### The density and band gap of crystals that contain hydrogen

For 12 crystals that contain hydrogen, the density and band gap were calculated with PBEsol using SIESTA, and the results are collected in the following table.

| crystal | structure | density (g/cm³) | band gap (eV) |
|---|---|---|---|
| NaLiH2 | P4/mmm | 1.2 | 3.5 |
| MgH2 | Pbcn | 1.5 | 3.4 |
| MgH2 | Pa-3 | 1.6 | 2.5 |
| Sr2HN | P-3m1 | 4.1 | 1.8 |
| LiSrH3 | cubic perovskite | 3.0 | 1.6 |
| Ba2HN | P-3m1 | 5.4 | 1.5 |
| BaSrH4 | P4/mmm | 3.5 | 0.5 |
| BaGa2H2 | P-3m1 | 5.5 | 0.0 |
| PdH | rock salt | 10.6 | 0.0 |
| In2H2ClF3 | Fmmm | 3.7 | 0.0 |
| BaYSiH | P-6m2 | 4.4 | 0.0 |
| InHgH2O2 | C2 | 7.8 | 0.0 |

A tendency can be seen for the band gap to be smaller in crystals whose density is higher. For Ba2HN and In2H2ClF3 the tendency does not hold. With 5.4 g/cm³, the density of Ba2HN is higher than the 3.7 g/cm³ of In2H2ClF3, yet its band gap, 1.5 eV, is larger than 0.0 eV. Close in density (5.4 g/cm³ and 5.5 g/cm³), the crystals Ba2HN and BaGa2H2 are far apart in band gap, at 1.5 eV and 0.0 eV. PdH has the highest density in the table, 10.6 g/cm³, and NaLiH2 the lowest density, 1.2 g/cm³.

It is common for PBEsol to give band gaps smaller than those measured.